Table contents: estimated Vickers hardness, elastic constant C11 and Debye temperature of 8 crystals with the zinc-blende structure, from LAK calculations performed with VASP.

```json
[
  {"crystal": "BN", "estimated Vickers hardness (GPa)": 62.0, "C11 (GPa)": 826.2, "elastic Debye temperature (K)": 1958},
  {"crystal": "BP", "estimated Vickers hardness (GPa)": 27.5, "C11 (GPa)": 370.7, "elastic Debye temperature (K)": 1125},
  {"crystal": "BAs", "estimated Vickers hardness (GPa)": 21.1, "C11 (GPa)": 289.2, "elastic Debye temperature (K)": 709},
  {"crystal": "GaN", "estimated Vickers hardness (GPa)": 13.4, "C11 (GPa)": 230.0, "elastic Debye temperature (K)": 566},
  {"crystal": "SnC", "estimated Vickers hardness (GPa)": 14.4, "C11 (GPa)": 211.2, "elastic Debye temperature (K)": 492},
  {"crystal": "GaP", "estimated Vickers hardness (GPa)": 8.4, "C11 (GPa)": 132.4, "elastic Debye temperature (K)": 447},
  {"crystal": "GaAs", "estimated Vickers hardness (GPa)": 7.1, "C11 (GPa)": 111.1, "elastic Debye temperature (K)": 350},
  {"crystal": "InP", "estimated Vickers hardness (GPa)": 5.5, "C11 (GPa)": 98.4, "elastic Debye temperature (K)": 314}
]
```

Among the listed crystals, elastic constant C11 is highest for BN (826.2 GPa) and lowest for InP (98.4 GPa). Elastic constant C11 and Debye temperature place the crystals in an identical order. The homologous series GaN 230.0 GPa, GaP 132.4 GPa, GaAs 111.1 GPa shows a monotonic decrease of elastic constant C11. The elastic constant C11 averages 495.4 GPa over the 3 entries that contain boron and 156.6 GPa over all other entries.